For 11 crystals that contain lithium, we collect here the minimum direct gaps as calculated with r2SCAN+D4 using VASP. We used crystal structures relaxed earlier with PBE. Only the mean atomic mass is not computed here. It is fixed by the formula of each crystal.

```
crystal      structure  minimum direct gap (eV)  mean atomic mass (u)
Li2SO4          P2_1/c                     6.71                 15.71
LiMgAlF6         P-31c                     8.54                 19.14
Li3AsO4         Pmn2_1                     4.90                 19.97
CaLiAlF6         P-31c                     8.50                 20.89
LiCl          wurtzite                     6.63                 21.20
Na2Li2Se3O        P3m1                     0.45                 39.10
Na2Li2Se3S        P3m1                     0.81                 41.10
KLi2AuO2          Imm2                     1.00                 46.99
Na2Li2TeSe3       P3m1                     0.38                 53.05
Li4AgBr5        I4/mmm                     4.00                 53.52
Li4GaIn3Se8        R3m                     0.51                 67.11
```

Among these crystals, LiMgAlF6 has the largest minimum direct gap at 8.54 eV, while Na2Li2TeSe3 has the smallest at 0.38 eV. Broadly, crystals with a higher mean atomic mass tend to have a smaller minimum direct gap. Still, there are departures from the trend, such as Li4AgBr5 and Na2Li2Se3O. Here Li4AgBr5 has the higher mean atomic mass, at 53.52 u against 39.10 u, while its minimum direct gap is larger, at 4.00 eV against 0.45 eV. We see a further exception when comparing Li4GaIn3Se8 with Na2Li2TeSe3. The mean atomic mass is higher for Li4GaIn3Se8 than for Na2Li2TeSe3 (67.11 u and 53.05 u), whereas the minimum direct gap of Li4GaIn3Se8, 0.51 eV, is larger than the 0.38 eV of Na2Li2TeSe3.